## Computed density, Debye temperature and Poisson's ratio for crystals that contain silicon

Below are density, Debye temperature and Poisson's ratio of 6 crystals that contain silicon. The values come from optB88-vdW calculations run in SIESTA 5.4.2.

| crystal | structure | density (g/cm³) | elastic Debye temperature (K) | Poisson's ratio |
|---|---|---|---|---|
| SiO2 | P4_2/mnm | 4.100 | 1121.41 | 0.213 |
| SiGe2Sn | P-4m2 | 4.611 | 315.42 | 0.227 |
| CoSi2 | fluorite | 4.864 | 505.94 | 0.328 |
| ZnSiN2 | R-3m | 5.662 | 727.20 | 0.270 |
| NiSi | Pmmn | 6.019 | 437.69 | 0.338 |
| PtSi | P4/nmm | 12.165 | 317.44 | 0.315 |

The table shows a tendency for Poisson's ratio to follow density. Crystals with a higher density mostly have a higher Poisson's ratio. ZnSiN2 and CoSi2 go against this tendency. ZnSiN2 has the higher density (5.662 g/cm³ against 4.864 g/cm³), yet its Poisson's ratio is lower: 0.270 against 0.328. Of all entries, PtSi shows the highest density (12.165 g/cm³) and SiO2 the lowest (4.100 g/cm³).